The values below are calculated with PET-MAD-S 1.6+D3(BJ) in UPET and cover the mean nearest-neighbour distance and formation energy of 16 crystals that contain lithium.

```
crystal          structure  mean nearest-neighbour distance (Å)  formation energy (eV/atom)
NaLiIn4Ag2S8            C2                                 2.48                     -0.8876
Li2BrCl               Imma                                 2.60                     -2.0189
Li2S          antifluorite                                 2.44                     -1.6011
LiHF2                 R-3m                                 1.35                     -2.4883
LiI              rock salt                                 2.96                     -1.5912
CaLiAlF6             P-31c                                 1.88                     -3.9055
LiLuF4              I4_1/a                                 1.92                     -4.0614
Li6SbAs             P4/mmm                                 2.68                     -0.7915
LiTiAlPd             F-43m                                 2.64                     -0.5784
LiBeAs              P4/nmm                                 2.40                     -0.5949
LiAlF4                R-3m                                 1.93                     -3.3756
LiYF4               I4_1/a                                 1.94                     -4.1149
Li2AgPSe4            I-42m                                 2.34                     -0.6550
LiAsF6                 R-3                                 1.77                     -2.6152
LiZrAlPd             F-43m                                 2.73                     -0.6383
LiGaS2               I-42d                                 2.31                     -1.2765
```

A higher formation energy largely goes together with a larger mean nearest-neighbour distance, though not for every pair of crystals. The tendency does not hold for LiBeAs and LiI. With a formation energy of -0.5949 eV/atom, LiBeAs exceeds LiI (-1.5912 eV/atom) in this respect, but its mean nearest-neighbour distance of 2.40 Å is smaller than that of LiI, which is 2.96 Å.

LiHF2 and LiYF4 form a further counterexample. Although LiHF2 has the higher formation energy (-2.4883 eV/atom versus -4.1149 eV/atom), it has a smaller mean nearest-neighbour distance, with 1.35 Å against 1.94 Å for LiYF4. LiTiAlPd has the highest formation energy in the table (-0.5784 eV/atom), and LiYF4 has the lowest formation energy (-4.1149 eV/atom).